What follows are the calculated band gaps of 12 crystals of space group P-3m1 that contain oxygen. The method was HSEsol, and the program was VASP 6.6.1. The atomic positions and cells come from an earlier relaxation with PBE. The mean atomic mass is not a computed result. It follows directly from each formula.

| crystal | mean atomic mass (u) | band gap (eV) |
|---|---|---|
| Mg3TeO2 | 38.8 | 0.00 |
| Mg3SeO2 | 30.6 | 0.00 |
| W2MoO9 | 50.6 | 1.13 |
| Mg3SO2 | 22.8 | 1.47 |
| MoTe2O9 | 41.3 | 1.54 |
| ScBi3O6 | 76.8 | 1.81 |
| HfTi2Pb3O9 | 69.3 | 3.32 |
| Li2GaInO4 | 32.8 | 3.41 |
| Sr3HfTi2O9 | 45.4 | 3.62 |
| ScGa3O6 | 35.0 | 3.69 |
| Sr2CaO3 | 43.9 | 4.77 |
| ScAl3O6 | 22.2 | 5.76 |

Knowing the band gap of a crystal here says little about its mean atomic mass.